Crystals of three elements, bulk modulus, Debye temperature, shear modulus and formation energy

This entry lists 20 crystals of three elements together with their bulk modulus, Debye temperature, shear modulus and formation energy, which I obtained from PBEsol calculations in the unnamed code.

```
crystal          structure  bulk modulus (GPa)  elastic Debye temperature (K)  shear modulus (GPa)  formation energy (eV/atom)
LaWO4                 Cmmm              173.31                            356                49.74                       −2.54
Sc2ZrN3              P-3m1              230.56                            827               174.16                       −2.07
BaTiS3    cubic perovskite               82.05                            368                41.29                       −1.73
Zn2CdO3             Cmc2_1              130.84                            318                30.62                       −1.32
TaNbN2                Amm2              352.27                            649               221.36                       −1.29
ZnCd2O3             Cmc2_1              116.40                            258                22.40                       −1.17
Pb2TeO5               C2/m               36.64                            173                13.35                       −1.03
VMoN2                P-6m2              368.41                            873               243.28                       −0.96
NbMo2N3             P6_322              364.13                            757               219.68                       −0.80
Zn6Se5S               P31m               66.81                            282                29.05                       −0.69
Li9SbAs2              Immm               37.48                            423                31.11                       −0.68
Si3Ge3N8                Cc              198.88                            736               107.47                       −0.68
Ti3MoSi2             P-3m1              174.50                            422                53.13                       −0.63
Ti3Al2Mo             P-3m1              146.67                            488                70.07                       −0.38
Al4CuMo             I4/mmm              111.31                            523                71.77                       −0.18
In4BiAs3             P-43m               49.09                            203                22.04                       −0.10
Ti3Cu2Mo             P-3m1              158.41                            329                39.91                       −0.10
AlIn6Sb7                R3               43.45                            199                20.60                       −0.08
AlCuRu2            Heusler              229.65                            467               101.94                       −0.06
SiGe2Pb3              P3m1               43.31                            184                21.51                        0.34
```

Where the shear modulus is higher, the Debye temperature tends to be higher too, with some exceptions. Compare LaWO4 with Li9SbAs2: the first has the higher shear modulus (49.74 GPa against 31.11 GPa) and still the lower Debye temperature (356 K against 423 K). TaNbN2 and Sc2ZrN3 likewise break the pattern. Of the two, TaNbN2 has the higher shear modulus, 221.36 GPa against 174.16 GPa for Sc2ZrN3. Even so, the Debye temperature I obtained for TaNbN2, 649 K, is lower than the 827 K of Sc2ZrN3. Averaged over the 5 crystals that contain nitrogen, the shear modulus is 193.19 GPa. For the rest it is 41.24 GPa.